The table below lists the effective electron mass and density of 11 crystals of space group P4mm, all calculated with r2SCAN+rVV10 in VASP.

```
crystal	electron mass (mₑ)	density (g/cm³)
GePbO2	0.3	8.20
CdSnO2	0.3	6.60
MgCdPb2O4	0.4	8.01
MgSnS2	0.4	3.50
ZnCdPb2O4	0.4	8.56
MgCdSn2O4	0.4	6.11
MgSn3O4	0.5	5.36
ZnSnO2	0.5	5.40
ZnGeO2	0.6	4.92
Sr2GeSnF8	0.7	4.89
ScFeO3	4.0	4.15
```

The density spans a range from 3.50 g/cm³ for MgSnS2 to 8.56 g/cm³ for ZnCdPb2O4. On the whole, the effective electron mass is smaller in crystals whose density is higher, although not in every case. A counterexample is provided by ZnCdPb2O4 and CdSnO2. With a density of 8.56 g/cm³, ZnCdPb2O4 lies above CdSnO2 at 6.60 g/cm³, but its effective electron mass, at 0.4 mₑ, is larger than the 0.3 mₑ found for CdSnO2. Another case is MgSn3O4 compared with MgSnS2. Although MgSn3O4 has a higher density (5.36 g/cm³ versus 3.50 g/cm³), its effective electron mass (0.5 mₑ) is larger than that of MgSnS2 (0.4 mₑ). Averaged over the 3 crystals that contain lead, the density is 8.26 g/cm³, compared with 5.12 g/cm³ for the remaining ones.